Computed volume per atom and band gap of crystals that contain caesium

The table below covers 17 crystals that contain caesium. Its columns give the volume per atom and band gap. None of these values was measured. They come from r2SCAN calculations in GPAW 26.7.0.

```
crystal	volume per atom (Å³)	band gap (eV)
Cs4CdNi3F12 (R-3m)	16.655	2.991
CsAsF6 (R-3)	16.945	6.636
CsCu4As3 (P4/mmm)	20.867	0.000
CsNbSe3 (cubic perovskite)	27.465	0.000
CsCuCl2 (P4/nmm)	27.632	1.912
CsCdCl3 (cubic perovskite)	28.952	2.457
CsRbH2 (P4/mmm)	30.040	2.493
CsNaS (P4/nmm)	30.370	3.086
CsHgBr3 (cubic perovskite)	35.373	0.000
Cs2NaYBr6 (Fm-3m)	36.458	4.732
CsCdIBr2 (P4/mmm)	36.899	0.878
CsRbSiI5Br (Imm2)	41.110	0.539
CsNaI2 (P-3m1)	44.808	4.159
CsPbI3 (Pnma)	46.643	2.864
Cs3SbBr6 (Fm-3m)	46.770	3.165
Cs2Se (antifluorite)	50.272	2.161
CsPbI3 (cubic perovskite)	51.160	1.676
```

Knowing the band gap of a crystal in this table does not tell you much about its volume per atom. The mean volume per atom is 44.124 Å³ for the 5 crystals that contain iodine. It is 30.650 Å³ for all the others.

Calculations like these do not tell us whether all of these crystals can be made. Some exist only on paper.